For a first look at crystals that contain zirconium, the table shows the densities of states near the Fermi level of 9 of them, as calculated with PBE in VASP. The mean atomic mass only depends on which atoms are in the formula, so it is not part of the calculated results.

| crystal | structure | mean atomic mass (u) | DOS within 0.2 eV of the Fermi level (states/eV per atom) |
|---|---|---|---|
| Zr2Hf3 | C2/m | 144 | 0.870 |
| ZrHf2MoN4 | Pmm2 | 75 | 0.353 |
| ZrNb2N3 | I4/mmm | 53 | 0.430 |
| Zr4HfP3C2 | R-3m | 66 | 0.347 |
| ZrTiTa2Si4 | Pmmm | 77 | 0.502 |
| Cs2BaZrS4 | P-3m1 | 78 | 1.009 |
| Zr2NbMo2C5 | I4/mmm | 53 | 0.403 |
| Zr4CN3 | R-3m | 52 | 0.316 |
| ZrCuSi2 | P4/nmm | 53 | 0.409 |

- Of all the crystals in the table, Cs2BaZrS4 has the highest density of states near the Fermi level, 1.009 states/eV per atom, and Zr4CN3 has the lowest, 0.316 states/eV per atom.
- As a general tendency, the density of states near the Fermi level is higher where the mean atomic mass is higher.
- The trend is not followed by ZrHf2MoN4 and ZrNb2N3. The mean atomic mass of ZrHf2MoN4 is higher (75 u, against 53 u for ZrNb2N3), while the density of states near the Fermi level of ZrHf2MoN4, at 0.353 states/eV per atom, is lower than the 0.430 states/eV per atom of ZrNb2N3.
- We can split the table into two groups: 3 crystals that contain carbon, with a mean density of states near the Fermi level of 0.355 states/eV per atom, and the rest, with a mean of 0.595 states/eV per atom.
- ZrTiTa2Si4 and Cs2BaZrS4 are close in mean atomic mass, 77 u against 78 u, yet they differ clearly in density of states near the Fermi level, 0.502 states/eV per atom against 1.009 states/eV per atom.